## Maximum gap near the Fermi level, distance to the site's neighbours and change in volume per atom of point defects in crystals that contain potassium

The maximum gap near the Fermi level, distance to the site's neighbours and change in volume per atom of 6 point defects in crystals that contain potassium were calculated with PBEsol in the unnamed code and are tabulated below.

```
crystal	crystal structure	defect	max. gap near the Fermi level (eV)	mean distance to neighbours (Å)	change in volume (%)
KLuS2	C2/m	Cl-doped, −1.5% biaxial strain in the (10-10) plane, cell of 36 atoms	2.1	2.82	-0.256
K5CuSb2	R-3m	S-doped, +1.2% biaxial strain in the (0001) plane, cell of 32 atoms	0.6	2.16	-0.548
KNaMg2F6	P4/mmm	Rb-doped, cell of 40 atoms	6.5	2.85	0.671
K2TaSbO6	P4/mmm	3.33% N	0.2	2.01	0.540
KNaLi6Pb2O8	P1	Mg-doped, cell of 36 atoms	1.8	1.95	2.366
K4BrCl3	R-3m	S-doped, cell of 32 atoms	3.6	3.22	-0.482
```

- Maximum gap near the Fermi level and distance to the site's neighbours tend to rise together, a larger maximum gap near the Fermi level mostly going with a larger distance to the site's neighbours.
- The tendency does not hold for Rb-doped KNaMg2F6 and S-doped K4BrCl3: the maximum gap near the Fermi level of Rb-doped KNaMg2F6 is larger (6.5 eV against 3.6 eV), while its distance to the site's neighbours is smaller (2.85 Å against 3.22 Å).
- K2TaSbO6 with 3.33% N has the smallest maximum gap near the Fermi level (0.2 eV), and Rb-doped KNaMg2F6 the largest (6.5 eV).